Lattice parameter a and lattice parameter b for a set of crystals of space group Fddd that contain carbon

For 9 crystals of space group Fddd that contain carbon, the lattice parameter a and lattice parameter b were calculated with PBE+U, using VASP, and are given below.

| crystal | a (Å) | b (Å) |
|---|---|---|
| GdPd2C2 | 6.940 | 9.08 |
| EuPd2C2 | 6.505 | 9.51 |
| GdOs2C2 | 6.336 | 9.21 |
| EuIr2C2 | 6.288 | 9.59 |
| EuOs2C2 | 6.220 | 9.25 |
| EuRu2C2 | 6.191 | 9.14 |
| EuMn2C2 | 6.108 | 8.63 |
| Mn2CO4 | 5.462 | 9.11 |
| EuPt2C2 | 5.446 | 10.12 |

Of the crystals in the table, GdPd2C2 had the largest lattice parameter a, at 6.940 Å, and EuPt2C2 the smallest, at 5.446 Å. No clear relation between the lattice parameter a and the lattice parameter b was seen in this table.